Crystals that contain iron: net spin moments per atom

The table lists net spin moments per atom for 12 crystals that contain iron, calculated with HSE06 in the unnamed code. Structures used here come from an earlier relaxation with PBE. The mean atomic mass is not a calculated result. It follows from the chemical formula.

```
crystal	net moment per atom (μB)	mean atomic mass (u)
FeSe (NiAs type)	0.0	67
FeS (I-4m2)	0.0	44
FeO (NiAs type)	0.0	36
FeAuSeO (P4/nmm)	0.1	87
Na2FeO4 (Cmcm)	0.3	24
FeCuSn2O6 (R3)	0.5	45
V2MnFeO7 (C2)	0.8	30
ScFe2BiO6 (R3)	1.0	46
FeSi (C2/m)	1.0	42
FeGe (P2_13)	1.1	64
FePb (P2_13)	1.5	132
FeO (rock salt)	2.0	36
```

Sorting the entries by mean atomic mass does not produce any clear trend in net spin moment per atom. Calculations of this type leave open whether these crystals can all be made. Some of them have so far existed only on paper.